What follows is a table of densities of states near the Fermi level for 9 crystals that contain phosphorus, computed with CP2K at the PBE level. The mean atomic mass in the table is not a result of the calculations but follows directly from the chemical formula.

| crystal | structure | DOS within 0.2 eV of the Fermi level (states/eV per atom) | mean atomic mass (u) |
|---|---|---|---|
| TaNb4P5 | C2/m | 0.637 | 70.74 |
| CdRuBiP | R3m | 0.561 | 113.36 |
| MnCdPI | P3m1 | 0.479 | 81.31 |
| MoP | WC type | 0.397 | 63.46 |
| GaSb2AsP2 | Imm2 | 0.304 | 75.02 |
| CaHfPd4P4 | C2/m | 0.303 | 76.81 |
| TaP | WC type | 0.155 | 105.96 |
| Ga5AsP2N2 | R3m | 0.062 | 51.35 |
| AlGa2Sb2P | P3m1 | 0.050 | 73.49 |

Among the crystals listed, the highest density of states near the Fermi level belongs to TaNb4P5 (0.637 states/eV per atom) and the lowest density of states near the Fermi level to AlGa2Sb2P (0.050 states/eV per atom). In this table, the mean atomic mass and the density of states near the Fermi level show no clear relation to each other. For the 3 crystals that contain gallium, the mean density of states near the Fermi level comes to 0.139 states/eV per atom, against 0.422 states/eV per atom for the other entries. The calculations say nothing about whether each of these crystals can be made, and a number of them exist only on paper.